**Point defects in crystals that contain iron: distance to the site's neighbours and density of states near the Fermi level**

Below are the distance to the site's neighbours and density of states near the Fermi level of 8 point defects in crystals that contain iron. All values were calculated with PBE in VASP 6.6.1.

| crystal | crystal structure | defect | mean distance to neighbours (Å) | DOS within 0.4 eV of the Fermi level (states/eV per atom) |
|---|---|---|---|---|
| Fe2P | P-62m | Cl-doped, cell of 27 atoms | 2.33 | 0.85 |
| FeCoB | Fmmm | 8.33% C | 2.14 | 0.87 |
| LaFe4P12 | Im-3 | 25% Al | 2.47 | 0.16 |
| MnFeNi2 | P4/mmm | 12.5% Co | 2.50 | 1.08 |
| Mn6FeCu | Pm-3 | 16.7% Hf | 2.71 | 1.35 |
| LuFe2 | cubic Laves | 25% Cu | 2.58 | 1.02 |
| Fe4Co | R-3m | 14.3% Mn | 2.45 | 0.78 |
| Fe3Re | P6_3/mmc | 25% Ti | 2.56 | 1.22 |

Mn6FeCu with 16.7% Hf has the highest density of states near the Fermi level in the table, 1.35 states/eV per atom, and LaFe4P12 with 25% Al has the lowest, 0.16 states/eV per atom. The density of states near the Fermi level and the distance to the site's neighbours tend to rise together: a higher density of states near the Fermi level usually goes with a larger distance to the site's neighbours. The tendency does not hold for FeCoB with 8.33% C and LaFe4P12 with 25% Al. Although the density of states near the Fermi level of FeCoB with 8.33% C is higher (0.87 states/eV per atom against 0.16 states/eV per atom), its distance to the site's neighbours is smaller (2.14 Å against 2.47 Å).